Mean nearest-neighbour distance and density of selected crystals of space group P-4m2

The mean nearest-neighbour distance and density of 10 crystals of space group P-4m2 were calculated with PBE, using VASP, and are collected in the table. The mean atomic mass is fixed by the formula and is not an output of the calculations.

```
crystal     mean nearest-neighbour distance (Å)  mean atomic mass (u)  density (g/cm³)
Ca2Pb3Sb3                                 3.428                133.38             7.54
BiAsO4                                    2.059                 57.98             7.25
La2MnCoSn2                                2.864                104.85             6.92
HgPbSe2                                   2.799                141.43             6.57
LuAlSnC2                                  2.352                 68.94             6.48
ZnCdO2                                    2.069                 52.45             5.98
MgHgSe2                                   2.628                 95.71             5.53
ScGaCdC2                                  2.346                 50.22             5.25
Fe2PCl                                    2.267                 44.53             4.89
AlPN2                                     1.923                 21.49             3.20
```

Of all the entries, Ca2Pb3Sb3 has the largest mean nearest-neighbour distance, at 3.428 Å. The smallest is that of AlPN2, at 1.923 Å. Where the mean atomic mass is higher, the mean nearest-neighbour distance is mostly larger too. The tendency does not hold for BiAsO4 and ScGaCdC2. Although BiAsO4 has the higher mean atomic mass of the two (57.98 u, 50.22 u), its mean nearest-neighbour distance of 2.059 Å is smaller than the 2.346 Å of ScGaCdC2.

These results say nothing about whether every crystal listed can actually be made. Some of them exist only on paper.